To get a feel for how such data can be read, we start from a table of 12 crystals of space group Immm. Their degree of spin polarisation near the Fermi level, formation energy and net spin moment per atom were calculated with PBE in Quantum ESPRESSO 7.5.

| crystal | degree of spin polarisation (%) | formation energy (eV/atom) | net moment per atom (μB) |
|---|---|---|---|
| Co3Cu2 | 68 | 0.11 | 1.010 |
| Co3Ir2 | 29 | 0.04 | 0.969 |
| Ni2Pd | 82 | 0.04 | 0.595 |
| Ni3Pd2 | 81 | 0.04 | 0.558 |
| Ni4Pd | 80 | 0.03 | 0.611 |
| Fe3Ni2 | 58 | −0.01 | 1.820 |
| Fe2MoB4 | 64 | −0.39 | 0.210 |
| FePb2O3 | 54 | −0.94 | 0.525 |
| Zr2VCN2 | 3 | −1.19 | 0.024 |
| Ti2CrN3 | 17 | −1.31 | 0.331 |
| Ca2Ni3O5 | 16 | −1.52 | 0.316 |
| Zr2Ti2VN5 | 25 | −1.53 | 0.154 |

As a rule of thumb for this table, a larger net spin moment per atom mostly comes with a higher formation energy, even if not every pair of crystals follows it. An exception can be found in Fe3Ni2 and Ni2Pd. With 1.820 μB, Fe3Ni2 has a larger net spin moment per atom than Ni2Pd with 0.595 μB, yet its formation energy (−0.01 eV/atom) is lower than the formation energy of Ni2Pd (0.04 eV/atom). If we sort the table by net spin moment per atom, Fe3Ni2 comes out on top with 1.820 μB, and Zr2VCN2 sits at the bottom with 0.024 μB. The mean net spin moment per atom is 0.170 μB for the 3 crystals that contain nitrogen and 0.735 μB for the crystals that remain.